## Computed mean nearest-neighbour distance and density of crystals that contain silicon

Using the chgnet package and CHGNet 0.3.0, the mean nearest-neighbour distance and density were calculated for 7 crystals that contain silicon. The results are tabulated below. The mean atomic mass given in the table is derived from the composition alone.

```json
[
  {"crystal": "Ni3PtSi4", "structure": "Pm", "mean nearest-neighbour distance (Å)": 2.33, "density (g/cm³)": 7.728, "mean atomic mass (u)": 60.4},
  {"crystal": "Hf2SiSnO8", "structure": "P2", "mean nearest-neighbour distance (Å)": 1.92, "density (g/cm³)": 7.820, "mean atomic mass (u)": 52.6},
  {"crystal": "TiZn2Ni2SiO8", "structure": "Imm2", "mean nearest-neighbour distance (Å)": 1.85, "density (g/cm³)": 5.147, "mean atomic mass (u)": 32.3},
  {"crystal": "Si5GeN8", "structure": "Cc", "mean nearest-neighbour distance (Å)": 1.75, "density (g/cm³)": 3.516, "mean atomic mass (u)": 23.2},
  {"crystal": "NaSi2N3", "structure": "Cmc2_1", "mean nearest-neighbour distance (Å)": 1.84, "density (g/cm³)": 3.100, "mean atomic mass (u)": 20.2},
  {"crystal": "SiO2", "structure": "Imma", "mean nearest-neighbour distance (Å)": 1.62, "density (g/cm³)": 1.749, "mean atomic mass (u)": 20.0},
  {"crystal": "SiC2", "structure": "P3m1", "mean nearest-neighbour distance (Å)": 1.71, "density (g/cm³)": 3.320, "mean atomic mass (u)": 17.4}
]
```

Of all entries, Hf2SiSnO8 shows the highest density (7.820 g/cm³). At the other end stands SiO2, with 1.749 g/cm³. In general, the mean nearest-neighbour distance rises with the density, though not in every case. The trend does not hold for Hf2SiSnO8 and Ni3PtSi4. Although the density of Hf2SiSnO8 is higher (7.820 g/cm³ compared with 7.728 g/cm³), its mean nearest-neighbour distance of 1.92 Å is smaller than the 2.33 Å of Ni3PtSi4.